Listed here are 11 crystals that contain cadmium together with their transverse speed of sound, basal-plane lattice thermal conductivity at 300 K, Poisson's ratio and elastic constant C11. All values were obtained from PET-OMAD-S calculations carried out in UPET.

| crystal | structure | transverse speed of sound (km/s) | basal-plane lattice thermal conductivity at 300 K (W/(m K)) | Poisson's ratio | C11 (GPa) |
|---|---|---|---|---|---|
| Cd2HgSe3 | P3m1 | 1.5 | 1.7 | 0.37 | 75.15 |
| CdTe | wurtzite | 1.5 | 4.8 | 0.35 | 57.73 |
| TlCd2AgSe4 | I-42m | 1.6 | 3.6 | 0.36 | 61.30 |
| Cd2TeS | P-4m2 | 1.6 | 4.9 | 0.36 | 75.80 |
| Cd2HgS3 | P3m1 | 1.6 | 2.9 | 0.38 | 86.82 |
| Cd3HgS4 | P-4m2 | 1.7 | 3.2 | 0.38 | 87.32 |
| AlCd2AgSe4 | I-42m | 1.8 | 2.6 | 0.36 | 69.13 |
| ZnCdO2 | P3m1 | 2.1 | 5.3 | 0.39 | 145.50 |
| Mg2CdS3 | I-4m2 | 2.4 | 9.9 | 0.36 | 86.40 |
| CaCd2P2 | P-3m1 | 2.6 | 3.3 | 0.26 | 123.07 |
| CaCdC2O6 | R-3 | 2.9 | 3.4 | 0.34 | 168.13 |

In most cases, a crystal with a higher elastic constant C11 than another also has the higher transverse speed of sound of the two. Compared with AlCd2AgSe4, Cd2HgS3 has a higher elastic constant C11 (86.82 GPa versus 69.13 GPa) but a lower transverse speed of sound (1.6 km/s versus 1.8 km/s), contrary to the general pattern. Values of the elastic constant C11 extend from 168.13 GPa in the case of CaCdC2O6 to 57.73 GPa in the case of CdTe. For the 3 crystals that contain selenium, the mean elastic constant C11 comes to 68.53 GPa, whereas the other crystals average 103.85 GPa. With almost equal elastic constant C11 values of 87.32 GPa and 86.40 GPa, Cd3HgS4 and Mg2CdS3 nevertheless show distinctly different transverse speed of sound values, 1.7 km/s and 2.4 km/s. Calculations of this kind do not show whether all of these crystals can be made, and some of them exist only on paper.